# Table of maximum zone-centre phonon frequency without LO shift and density for crystals that contain copper

Calculated here with MACE-MPA-0 in MACE 0.3.16: maximum zone-centre phonon frequency without LO shift and density of 8 crystals that contain copper, one row per crystal.

```
crystal      structure  max. phonon at Γ, no LO shift (cm⁻¹)  density (g/cm³)
In4Cu7Au          P2/m                                 189.0             9.63
CuPdIr4         P4/mmm                                 232.8            15.36
Cu3BiTe4         I-42m                                 161.9             6.41
Zn7CuO8           Amm2                                 514.8             5.44
Sc2InCuO4        P-6m2                                 697.1             4.99
CrCu2O4           Imma                                 520.8             5.55
Cu5AgSn2          Pmm2                                 187.0             8.99
Al5NiCu2Ag2         Cm                                 330.6             5.86
```

There is a general tendency for a higher density to come with a lower maximum zone-centre phonon frequency without LO shift. Compared with Cu3BiTe4, CuPdIr4 has a higher density, 15.36 g/cm³ against 6.41 g/cm³, and nevertheless a higher maximum zone-centre phonon frequency without LO shift, 232.8 cm⁻¹ against 161.9 cm⁻¹. Of all entries, CuPdIr4 comes out with the highest density (15.36 g/cm³) and Sc2InCuO4 with the lowest density (4.99 g/cm³).